**Calculated maximum gap near the Fermi level and maximum atomic spin moment for point defects in crystals that contain germanium**

Below are maximum gap near the Fermi level and maximum atomic spin moment of 9 point defects in crystals that contain germanium. We calculated them with Quantum ESPRESSO 7.5 at the PBEsol level.

| crystal | crystal structure | defect | max. gap near the Fermi level (eV) | max. spin moment of an atom (μB) |
|---|---|---|---|---|
| Hf5GeN8 | Pm | 12.5% C | 0.844 | 0.444 |
| GeSn3O8 | P2 | Ga-doped, cell of 24 atoms | 1.385 | 0.150 |
| ZrHfGe2O8 | I-4m2 | Al-doped, cell of 36 atoms | 4.003 | 0.130 |
| Mg2TiGeO6 | R3 | Al-doped, cell of 40 atoms | 3.368 | 0.096 |
| MgTiGeO5 | Amm2 | Au-doped, cell of 48 atoms | 1.426 | 0.372 |
| Si4GeSnN8 | P1 | B-doped, cell of 28 atoms | 2.663 | 0.087 |
| Mg2SiGeN4 | P2_1 | Fe-doped, cell of 32 atoms | 0.629 | 2.738 |
| Si3GeO8 | C2/m | 6.25% N | 2.995 | 0.527 |
| MgGeO3 | Cm | 16.7% Cu | 0.336 | 0.572 |

Crystals with a larger maximum atomic spin moment mostly have a smaller maximum gap near the Fermi level. The tendency does not hold for Si3GeO8 with 6.25% N compared with Ga-doped GeSn3O8. Si3GeO8 with 6.25% N has the larger maximum atomic spin moment, 0.527 μB against 0.150 μB. Its maximum gap near the Fermi level of 2.995 eV is still larger than the 1.385 eV of Ga-doped GeSn3O8. The maximum gap near the Fermi level ranges from 0.336 eV for MgGeO3 with 16.7% Cu to 4.003 eV for Al-doped ZrHfGe2O8.